Table of effective electron mass and band gap: crystals that contain oxygen

We calculated effective electron mass and band gap for 11 crystals that contain oxygen with PBEsol, running CP2K. The values follow. Before these calculations, all structures had been relaxed with r2SCAN. The mean atomic masses are fixed by the formulas and were not calculated. The band gaps from PBEsol usually fall short of measured ones.

```json
[
  {"crystal": "ZnAu2O4", "structure": "I4_1/a", "electron mass (mₑ)": 1.3, "band gap (eV)": 1.266, "mean atomic mass (u)": 75},
  {"crystal": "LaYTa2O8", "structure": "C2", "electron mass (mₑ)": 1.2, "band gap (eV)": 3.990, "mean atomic mass (u)": 60},
  {"crystal": "TaVMoO8", "structure": "Cm", "electron mass (mₑ)": 1.2, "band gap (eV)": 1.002, "mean atomic mass (u)": 41},
  {"crystal": "HfTiO4", "structure": "R-3m", "electron mass (mₑ)": 1.0, "band gap (eV)": 1.514, "mean atomic mass (u)": 48},
  {"crystal": "Zr3HfO8", "structure": "Pmmm", "electron mass (mₑ)": 0.8, "band gap (eV)": 3.396, "mean atomic mass (u)": 48},
  {"crystal": "LiWBiO6", "structure": "Imma", "electron mass (mₑ)": 0.8, "band gap (eV)": 1.443, "mean atomic mass (u)": 55},
  {"crystal": "Si4GeSnO12", "structure": "C2", "electron mass (mₑ)": 0.6, "band gap (eV)": 3.931, "mean atomic mass (u)": 28},
  {"crystal": "Sr3ZrHfO7", "structure": "I4mm", "electron mass (mₑ)": 0.5, "band gap (eV)": 3.232, "mean atomic mass (u)": 54},
  {"crystal": "Hf4ZnCdO10", "structure": "Amm2", "electron mass (mₑ)": 0.5, "band gap (eV)": 3.575, "mean atomic mass (u)": 66},
  {"crystal": "Ba2ZrHfO6", "structure": "P4/mmm", "electron mass (mₑ)": 0.5, "band gap (eV)": 3.225, "mean atomic mass (u)": 64},
  {"crystal": "KLaGeO4", "structure": "P4/nmm", "electron mass (mₑ)": 0.4, "band gap (eV)": 1.394, "mean atomic mass (u)": 45}
]
```

Across these crystals, effective electron mass and band gap appear unrelated. At the ends of the effective electron mass range stand KLaGeO4, with 0.4 mₑ, and ZnAu2O4, with 1.3 mₑ.